## Formation energy and net spin moment per atom of crystals of space group Immm

Calculated values of formation energy and net spin moment per atom for 12 crystals of space group Immm are collected in the table. The calculations used PBEsol in Quantum ESPRESSO 7.5. The mean atomic mass needs no calculation of the crystal, since the formula fixes it.

| crystal | formation energy (eV/atom) | mean atomic mass (u) | net moment per atom (μB) |
|---|---|---|---|
| Ni2Pt | -0.06 | 104.16 | 0.598 |
| W2MoSnO8 | -1.84 | 59.19 | 0.152 |
| Co2Ni3 | 0.00 | 58.79 | 1.048 |
| Co2Ni5 | 0.00 | 58.76 | 0.939 |
| MnFe2Co | 0.05 | 56.39 | 2.005 |
| ZnCd2NiF8 | -2.02 | 41.74 | 0.167 |
| Ti3TaO8 | -3.07 | 37.71 | 0.057 |
| RuGe3O8 | -1.56 | 37.25 | 0.165 |
| K5NaMnCl8 | -1.79 | 37.13 | 0.333 |
| V2MoSnO8 | -2.09 | 37.04 | 0.333 |
| Mg2FeNiF8 | -2.63 | 26.26 | 0.500 |
| AlFeF5 | -2.80 | 25.40 | 0.571 |

As a rule, a larger net spin moment per atom goes with a higher formation energy in this table. Against the trend, the formation energy of AlFeF5 (-2.80 eV/atom) is lower than that of RuGe3O8 (-1.56 eV/atom), even though the net spin moment per atom of AlFeF5 is larger, 0.571 μB against 0.165 μB. Mg2FeNiF8 and W2MoSnO8 also go against the tendency. The net spin moment per atom of Mg2FeNiF8 is larger, 0.500 μB compared with 0.152 μB, but the formation energy of Mg2FeNiF8 is lower, -2.63 eV/atom compared with -1.84 eV/atom. Taking the 3 crystals that contain cobalt as one group, their mean formation energy is 0.02 eV/atom, against -1.98 eV/atom for the rest. MnFe2Co shows the highest formation energy here (0.05 eV/atom), Ti3TaO8 the lowest (-3.07 eV/atom).